Crystals of space group R-3: density and lattice parameter a

Calculations with r2SCAN+D3(BJ), performed in the unnamed plane-wave code, provide the density and lattice parameter a of the 12 crystals of space group R-3 tabulated below. Mean atomic masses are also listed. They follow from the formula of each crystal rather than from the calculations.

| crystal | density (g/cm³) | a (Å) | mean atomic mass (u) |
|---|---|---|---|
| MgSiSe3 | 4.6 | 6.36 | 57.86 |
| ZnSiSe3 | 5.2 | 6.30 | 66.08 |
| La4Ti3O12 | 6.4 | 5.54 | 46.91 |
| CaSnO3 | 5.2 | 5.49 | 41.36 |
| KNbO3 | 4.0 | 5.44 | 36.00 |
| Lu4Ti3O12 | 8.3 | 5.35 | 54.50 |
| NaNbO3 | 4.3 | 5.33 | 32.78 |
| LiTaO3 | 7.1 | 5.19 | 47.18 |
| LiNbO3 | 4.5 | 5.19 | 29.57 |
| Sc4Ti3O12 | 4.3 | 5.18 | 27.13 |
| ZnGeO3 | 6.3 | 4.95 | 37.20 |
| Al3GaO6 | 4.5 | 4.86 | 24.67 |

Ordering the crystals by lattice parameter a shows that the mean atomic mass mostly follows. Those with a larger lattice parameter a usually have a higher mean atomic mass. A counterexample is provided by KNbO3 and LiTaO3. The former has the larger lattice parameter a, 5.44 Å as opposed to 5.19 Å, but the lower mean atomic mass, 36.00 u as opposed to 47.18 u.

The lattice parameter a ranges from 4.86 Å for Al3GaO6 to 6.36 Å for MgSiSe3. The lattice parameter a increases monotonically in the series LiNbO3 5.19 Å, NaNbO3 5.33 Å, KNbO3 5.44 Å, where only one element changes, moving down a group. A similar lattice parameter a does not imply a similar mean atomic mass. For LiTaO3 and Sc4Ti3O12, the lattice parameter a is 5.19 Å and 5.18 Å, respectively, while the mean atomic mass is 47.18 u and 27.13 u.